The lattice parameter c, band gap and volume per atom of 6 crystals of space group P4/nmm are given in the table. All of them were obtained from calculations with SOGGA11 in VASP.

\begin{tabular}{lrrr}
\hline
crystal & c (Å) & band gap (eV) & volume per atom (Å³) \\
\hline
Lu2BiAs & 9.9124 & 0.0 & 31.178 \\
Lu2BiN & 8.9000 & 0.0 & 22.378 \\
Lu2BiP & 9.6788 & 0.0 & 29.565 \\
ScAlN2 & 8.4426 & 0.4 & 9.981 \\
ScGaN2 & 8.5654 & 0.6 & 10.508 \\
ScInN2 & 9.1935 & 0.7 & 12.125 \\
\hline
\end{tabular}

The lattice parameter c is largest for Lu2BiAs (9.9124 Å) and smallest for ScAlN2 (8.4426 Å). The lattice parameter c and the volume per atom mostly move together in this table, with a larger lattice parameter c usually meaning a larger volume per atom. The tendency does not hold for ScInN2 and Lu2BiN. Although ScInN2 has a larger lattice parameter c (9.1935 Å against 8.9000 Å), its volume per atom (12.125 Å³) is smaller than that of Lu2BiN (22.378 Å³).